The net spin moments per atom of 9 crystals that contain iron were computed with WC in SIESTA. The table collects the results. The structures used here had been relaxed with PBEsol. Unlike the other columns, the mean atomic mass comes from the formula, not from the calculations.

| crystal | structure | mean atomic mass (u) | net moment per atom (μB) |
|---|---|---|---|
| CrFe2B3 | Amm2 | 32.69 | 0.621 |
| Mn2Fe2Co | C2/m | 56.10 | 1.658 |
| LiFePO4 | Pnma | 22.54 | 0.571 |
| MnFeNi9Pd | Amm2 | 62.12 | 0.980 |
| FeCoPt2 | Pmmm | 126.23 | 1.397 |
| Fe7CoNi5Pt | P4mm | 67.03 | 1.689 |
| La2AlFeO6 | Fm-3m | 45.66 | 0.383 |
| Fe2Co3Ni3 | Pmmm | 58.07 | 1.508 |
| Fe3Pd | R-3m | 68.49 | 2.111 |

Crystals with a larger net spin moment per atom mostly have a higher mean atomic mass as well. Compare Mn2Fe2Co and MnFeNi9Pd. The net spin moment per atom is 1.658 μB for Mn2Fe2Co and 0.980 μB for MnFeNi9Pd. The mean atomic mass of Mn2Fe2Co, 56.10 u, is nevertheless lower than that of MnFeNi9Pd, 62.12 u. Of all entries, Fe3Pd has the largest net spin moment per atom (2.111 μB). La2AlFeO6 has the smallest (0.383 μB).